MACE 0.3.16 was used with MACE-MPA-0 to calculate formation energy and density. The calculations cover 13 crystals of space group I4/mmm. The table below gives the results.

| crystal | formation energy (eV/atom) | density (g/cm³) |
|---|---|---|
| K2Na2H3Cl | -0.5969 | 1.494 |
| Ca2CuCl2O2 | -2.1744 | 3.454 |
| Ta2Se5 | -0.2694 | 4.461 |
| KIn4 | -0.1416 | 5.187 |
| CoSi2 | -0.0999 | 5.487 |
| CaMn2Ge2 | -0.3779 | 5.599 |
| CaNi2As2 | -0.6692 | 6.147 |
| Ti2Nb2C3N | -0.9357 | 6.467 |
| Zr2TiN3 | -1.6968 | 6.542 |
| Al2Ni5Cu | -0.4062 | 7.453 |
| Ba2IrO4 | -2.0061 | 7.885 |
| FeNi3 | -0.0762 | 8.615 |
| ZrTa2C3 | -0.7452 | 11.530 |

The density is highest for ZrTa2C3 (11.530 g/cm³) and lowest for K2Na2H3Cl (1.494 g/cm³). Knowing the formation energy of a crystal in this table says little about its density.

Whether each crystal can be made is not determined by calculations of this kind. Some are known only on paper.